## Maximum zone-centre phonon frequency without LO shift, c-axis Drude plasma energy, minimum optical phonon frequency and formation energy computed for a set of crystals that contain iridium

The values of maximum zone-centre phonon frequency without LO shift, c-axis Drude plasma energy, minimum optical phonon frequency and formation energy shown here for 7 crystals that contain iridium were obtained from calculations with PBE, run in VASP 6.6.1.

| crystal | max. phonon at Γ, no LO shift (cm⁻¹) | c-axis Drude plasma energy (eV) | min. optical phonon at Γ (cm⁻¹) | formation energy (eV/atom) |
|---|---|---|---|---|
| Al2CoIr (P4/mmm) | 432.62 | 3.7 | 153 | -0.7778 |
| Al4CuIr (I422) | 335.53 | 4.9 | 125 | -0.4278 |
| PdIrGe (P4/nmm) | 270.81 | 3.8 | 34 | -0.2404 |
| CuIr (WC type) | 233.79 | 4.0 | 98 | 0.1259 |
| IrRu (WC type) | 216.68 | 7.8 | 162 | -0.0341 |
| Co2IrRu (P4/mmm) | 215.09 | 7.2 | 143 | 0.0887 |
| PdIr (P4/mmm) | 198.66 | 7.3 | 149 | 0.1853 |

The highest c-axis Drude plasma energy in the table belongs to IrRu (7.8 eV), the lowest to Al2CoIr (3.7 eV). There is a general tendency for a higher maximum zone-centre phonon frequency without LO shift to go with a lower c-axis Drude plasma energy. The tendency does not hold for Al4CuIr and PdIrGe. Although the maximum zone-centre phonon frequency without LO shift of Al4CuIr is higher (335.53 cm⁻¹ compared with 270.81 cm⁻¹), its c-axis Drude plasma energy of 4.9 eV is higher than the 3.8 eV of PdIrGe.